**Films that contain antimony with their calculated density of states near the Fermi level and surface energy**

Listed are 8 films that contain antimony and their density of states near the Fermi level and surface energy. The calculations used PBEsol and were carried out in SIESTA.

```json
[
  {"crystal": "LiMgSb(110)", "crystal structure": "half-Heusler", "film": "15.6 Å", "DOS within 0.2 eV of the Fermi level (states/eV per atom)": 0.15, "surface energy (J/m²)": 0.47},
  {"crystal": "SbTe2I(001)", "crystal structure": "Pmma", "film": "17.0 Å", "DOS within 0.2 eV of the Fermi level (states/eV per atom)": 0.25, "surface energy (J/m²)": 0.22},
  {"crystal": "AuSn2Sb2(001)", "crystal structure": "C2/c", "film": "9.8 Å", "DOS within 0.2 eV of the Fermi level (states/eV per atom)": 0.35, "surface energy (J/m²)": 0.54},
  {"crystal": "Cr2SbTe(11-20)", "crystal structure": "P-6m2", "film": "4.0 Å", "DOS within 0.2 eV of the Fermi level (states/eV per atom)": 0.57, "surface energy (J/m²)": 0.72},
  {"crystal": "RbMnSb(100)", "crystal structure": "P4/nmm", "film": "6.9 Å", "DOS within 0.2 eV of the Fermi level (states/eV per atom)": 0.59, "surface energy (J/m²)": 0.44},
  {"crystal": "LaAgSb2(100)", "crystal structure": "P4/nmm", "film": "6.6 Å", "DOS within 0.2 eV of the Fermi level (states/eV per atom)": 0.59, "surface energy (J/m²)": 1.13},
  {"crystal": "Ni2SbAs(11-20)", "crystal structure": "P-6m2", "film": "7.5 Å", "DOS within 0.2 eV of the Fermi level (states/eV per atom)": 0.60, "surface energy (J/m²)": 1.28},
  {"crystal": "TiCuSb(10-10)", "crystal structure": "P6_3/mmc", "film": "7.8 Å", "DOS within 0.2 eV of the Fermi level (states/eV per atom)": 0.86, "surface energy (J/m²)": 1.10}
]
```

Among these crystals, TiCuSb(10-10) has the highest density of states near the Fermi level (0.86 states/eV per atom) and LiMgSb(110) the lowest density of states near the Fermi level (0.15 states/eV per atom). As a rule here, the density of states near the Fermi level is higher in crystals whose surface energy is higher. Compare AuSn2Sb2(001) with RbMnSb(100). With 0.54 J/m² against 0.44 J/m², AuSn2Sb2(001) has the higher surface energy. Its density of states near the Fermi level, however, is lower, at 0.35 states/eV per atom against 0.59 states/eV per atom.